## Tellurium-doped crystals that contain selenium compared by gap between filled and empty levels and change in volume per atom

Listed below are 11 tellurium-doped crystals that contain selenium, each with its gap between filled and empty levels and change in volume per atom, all calculated with rVV10 as implemented in the unnamed plane-wave code.

```
crystal      crystal structure                      defect  gap between filled and empty levels (eV)  change in volume (%)
InSe                     P-6m2  Te-doped, cell of 32 atoms                                     0.000                  1.46
HfTiSe2S2                 P3m1  Te-doped, cell of 24 atoms                                     0.042                  2.85
GaSe                  P6_3/mmc  Te-doped, cell of 32 atoms                                     0.333                  1.61
Bi2Se3                    R-3m  Te-doped, cell of 35 atoms                                     0.162                  0.93
Ga8Se5S3                  P3m1  Te-doped, cell of 48 atoms                                     0.442                  1.76
HfSe2                CdI2 type  Te-doped, cell of 27 atoms                                     0.604                  1.43
GeSe                      Pnma  Te-doped, cell of 32 atoms                                     0.344                  2.02
HfSnSe2S2                 P3m1  Te-doped, cell of 24 atoms                                     0.217                  1.94
Al3Ga5Se4S4               P3m1  Te-doped, cell of 48 atoms                                     0.542                  1.95
Bi4Se3                    R-3m  Te-doped, cell of 28 atoms                                     0.000                  1.26
Ga3Se2S                   P3m1  Te-doped, cell of 36 atoms                                     0.349                  1.39
```

Separating out the 4 crystals that contain gallium gives a mean gap between filled and empty levels of 0.416 eV for this group and 0.196 eV for the others. In these data, knowledge of the gap between filled and empty levels gives little indication of the change in volume per atom.